# Computed values of density of states near the Fermi level and substitution energy for point defects in crystals that contain sulfur

The density of states near the Fermi level and substitution energy of 10 point defects in crystals that contain sulfur were obtained from PBE+D3(BJ) calculations run in VASP, and the results are tabulated here.

```
crystal    crystal structure                      defect  DOS within 0.4 eV of the Fermi level (states/eV per atom)  substitution energy (eV)
HfTeS                  P-6m2  Sb-doped, cell of 24 atoms                                                        0.4                       2.2
TiS2               CdI2 type  As-doped, cell of 27 atoms                                                        0.3                       2.0
Pt5Se8S2               P-3m1  Bi-doped, cell of 60 atoms                                                        0.3                       0.5
Pt2TeS3                 P3m1  As-doped, cell of 24 atoms                                                        0.3                       0.3
TaMoS4                 P-6m2   V-doped, cell of 24 atoms                                                        0.3                       0.2
Re2SeS3                   Pm   P-doped, cell of 24 atoms                                                        0.3                       0.2
Ti2Se3S                 P3m1  Sc-doped, cell of 24 atoms                                                        0.5                       0.0
ReMoTe2S2               P3m1  Bi-doped, cell of 24 atoms                                                        0.3                      -0.1
PdS2                    Pbca  Rh-doped, cell of 24 atoms                                                        0.6                      -0.2
MoSnSe2S2               P3m1  Nb-doped, cell of 24 atoms                                                        0.3                      -2.4
```

No clear relation between the substitution energy and the density of states near the Fermi level was seen in this table. The calculated substitution energy was highest for Sb-doped HfTeS (2.2 eV) and lowest for Nb-doped MoSnSe2S2 (-2.4 eV).